Work function and density of states near the Fermi level across films with (111) faces

Here we have 10 films with (111) faces, and for each one the table lists the work function and density of states near the Fermi level, all calculated with RPBE in VASP 6.6.1. Before any of these calculations, the crystal structures had been relaxed with PBEsol, which is another method.

```
crystal,crystal structure,film,work function (eV),DOS within 0.2 eV of the Fermi level (states/eV per atom)
Pd(111),fcc,4.5 Å,5.0,2.4
FeCo(111),–,"8 Å, Fe at the surface",4.9,1.2
AgPt3(111),Cu3Au type,4.5 Å,5.1,1.2
Ir(111),fcc,8.8 Å,5.3,1.0
AlPt3(111),Cu3Au type,4.5 Å,5.1,0.9
CoPd(111),–,"8 Å, Pd at the surface",4.8,0.9
Co(111),–,"8 Å, Co at the surface",4.8,0.8
Li3As(111),Cu3Au type,11.4 Å,3.7,0.4
CoAu(111),–,"8 Å, Au at the surface",4.7,0.4
CuAu3(111),Cu3Au type,9.2 Å,4.8,0.2
```

On the whole, work function and density of states near the Fermi level go up together, in the sense that crystals whose work function is larger mostly have a higher density of states near the Fermi level. Take Ir(111) and Pd(111), though. The work function of Ir(111) is larger, 5.3 eV to 5.0 eV, but its density of states near the Fermi level, at 1.0 states/eV per atom, is lower than the 2.4 states/eV per atom of Pd(111). If we look down the work function column, Ir(111) has the largest work function, 5.3 eV, while Li3As(111) has the smallest work function, 3.7 eV.